We calculate the band gaps of 8 crystals that contain aluminium with WC, using GPAW, and collect the values in the table below. A relaxation with PBE precedes these calculations and supplies the crystal structures. The mean atomic mass in the table follows from the formula and is not a calculated result.

```
crystal	structure	band gap (eV)	mean atomic mass (u)
LuAlSi2O7	C2/m	4.520	33.6
YAlSi2O7	C2/m	4.460	25.8
AlGa5P6	Pm	1.532	46.8
Al5Sb4As	I-4	1.226	69.7
Mn4AlGaB4	C2/m	0.000	36.0
AlCoAg2	Heusler	0.000	75.4
AlNiCuPt	F-43m	0.000	86.1
TaAl6W	C2/m	0.000	65.8
```

Where the mean atomic mass is higher, the band gap is mostly smaller. The tendency does not hold between Al5Sb4As and Mn4AlGaB4: the mean atomic mass is 69.7 u for Al5Sb4As and 36.0 u for Mn4AlGaB4, but the band gap is 1.226 eV for Al5Sb4As and 0.000 eV for Mn4AlGaB4, so Al5Sb4As has the larger band gap.

The band gaps from WC tend to be smaller than the measured gaps.